## Crystals of space group R-3m that contain lead: band gaps

The following 9 crystals of space group R-3m that contain lead are listed with their band gaps, as calculated with r2SCAN in the unnamed program. The calculations start from structures that had already been relaxed with PBEsol. Mean atomic masses are given for reference. They follow from the chemical formulas and are not results of the calculations.

| crystal | band gap (eV) | mean atomic mass (u) |
|---|---|---|
| CdPb6Se7 | 0.61 | 136.3 |
| SnPb4Se5 | 0.28 | 134.2 |
| SnPbTe2 | 0.49 | 145.3 |
| ZnPb6Te7 | 0.36 | 157.3 |
| Mn2GaCo4Pb | 0.00 | 77.8 |
| Tl4MoPbCl12 | 0.00 | 85.9 |
| ZnPb6S7 | 0.35 | 109.5 |
| K4MoPbCl12 | 0.00 | 49.2 |
| ZnPb6Se7 | 0.33 | 133.0 |

The series ZnPb6S7 0.35 eV, ZnPb6Se7 0.33 eV, ZnPb6Te7 0.36 eV differs only in one element, taken from successive rows of the same group. The band gap does not follow a steady trend along it. As a rule, the crystals with the higher mean atomic mass are also those whose band gap is larger. SnPb4Se5 and ZnPb6S7 go against this tendency. The mean atomic mass of SnPb4Se5 is higher (134.2 u against 109.5 u), while its band gap is smaller: 0.28 eV against 0.35 eV. For CdPb6Se7 the mean atomic mass is 136.3 u and for SnPb4Se5 it is 134.2 u, almost the same. Their band gap, at 0.61 eV and 0.28 eV, is clearly different. Grouping the table shows a mean band gap of 0.41 eV among the 3 crystals that contain selenium and of 0.20 eV among the remainder.